## Calculated work function and mean nearest-neighbour distance of films that contain palladium

The table lists the work function and mean nearest-neighbour distance of 10 films that contain palladium, as calculated with PBEsol in VASP.

| crystal | crystal structure | film | work function (eV) | mean nearest-neighbour distance (Å) |
|---|---|---|---|---|
| Ag2PdO2(010) | Immm | 9.0 Å | 5.334 | 2.1234 |
| Ni2CuPd(100) | – | 8 Å, Pd at the surface | 5.289 | 2.4430 |
| PdPtSi2(010) | Pmc2_1 | 6.0 Å | 4.938 | 2.3746 |
| FeNi4Pd2(100) | C2/m | 8.5 Å | 4.823 | 2.4573 |
| NiPdSi2(100) | Pmn2_1 | 6.8 Å | 4.726 | 2.2840 |
| AuPdSn4Sb4(010) | – | 12 Å, Sb at the surface | 4.295 | 2.7756 |
| CaPd2As2(100) | – | 9 Å, As at the surface | 4.175 | 2.5674 |
| In4AuPdSb4(010) | C222 | 5.9 Å | 4.141 | 2.7823 |
| PdPtBiSb(11-20) | P3m1 | 4.2 Å | 3.894 | 2.6239 |
| LiPd(11-20) | WC type | 5.5 Å | 3.767 | 2.5881 |

The largest work function in the table is found for Ag2PdO2(010) (5.334 eV), the smallest for LiPd(11-20) (3.767 eV). The mean nearest-neighbour distance is mostly smaller where the work function is larger. This tendency is not followed by Ni2CuPd(100) and NiPdSi2(100). Although Ni2CuPd(100) has the larger work function (5.289 eV against 4.726 eV), its mean nearest-neighbour distance is larger (2.4430 Å against 2.2840 Å). The mean work function amounts to 4.110 eV among the 3 crystals that contain antimony and to 4.722 eV among the rest.